Carbon vacancies: outward shift of the neighbours, defect formation energy, density of states near the Fermi level and maximum shift of a host atom

For 10 carbon vacancies, the table gives the outward shift of the neighbours, defect formation energy, density of states near the Fermi level and maximum shift of a host atom that PBEsol calculations in the unnamed plane-wave code yield.

| crystal | crystal structure | defect | mean outward shift of neighbours (Å) | defect formation energy (eV) | DOS within 0.4 eV of the Fermi level (states/eV per atom) | max. shift of a host atom (Å) |
|---|---|---|---|---|---|---|
| Si9GeC4 | Cm | C vacancy (site 4 of 4), cell of 41 atoms | −0.214 | −0.1 | 0.163 | 1.370 |
| TiMo2SiC4 | P3m1 | C vacancy (site 6 of 8), cell of 47 atoms | 0.056 | 0.5 | 0.481 | 0.452 |
| ZnAl3C3 | R3m | C vacancy (next to 3 Al and 3 Zn), cell of 27 atoms | 0.231 | −1.4 | 0.236 | 0.241 |
| ThAl4C4 | I4/m | C vacancy, cell of 26 atoms | 0.075 | 1.0 | 0.169 | 0.233 |
| Zr2Al4C5 | R-3m | C vacancy (next to 3 Al and 3 Zr), cell of 43 atoms | 0.100 | 0.8 | 0.163 | 0.141 |
| TaNbVC3 | C2/m | C vacancy (next to 2 Nb, 1 Ta and 3 V), cell of 23 atoms | 0.085 | −0.1 | 0.410 | 0.134 |
| TaNbC2 | R-3m | C vacancy, cell of 27 atoms | 0.098 | 0.3 | 0.359 | 0.103 |
| Hf4TiC5 | R-3m | C vacancy (site 2 of 3), cell of 39 atoms | 0.068 | 1.4 | 0.182 | 0.073 |
| Zr5Al2C3 | R-3m | C vacancy (site 2 of 2), cell of 29 atoms | 0.064 | 3.1 | 0.444 | 0.068 |
| Ti5Al2C3 | R-3m | C vacancy (site 1 of 2), cell of 39 atoms | 0.062 | 2.4 | 0.413 | 0.064 |

The maximum shift of a host atom ranges from 0.064 Å for the C vacancy in Ti5Al2C3 to 1.370 Å for the C vacancy in Si9GeC4. As a rule, the maximum shift of a host atom is smaller where the defect formation energy is higher. Compare the C vacancy in ThAl4C4 with the C vacancy in TaNbC2: the defect formation energy is 1.0 eV for the C vacancy in ThAl4C4 and 0.3 eV for the C vacancy in TaNbC2, while the maximum shift of a host atom is 0.233 Å and 0.103 Å. So the crystal with the higher defect formation energy here has the larger maximum shift of a host atom. All defects here carry no charge, and their energies assume that atoms are exchanged with the pure elements.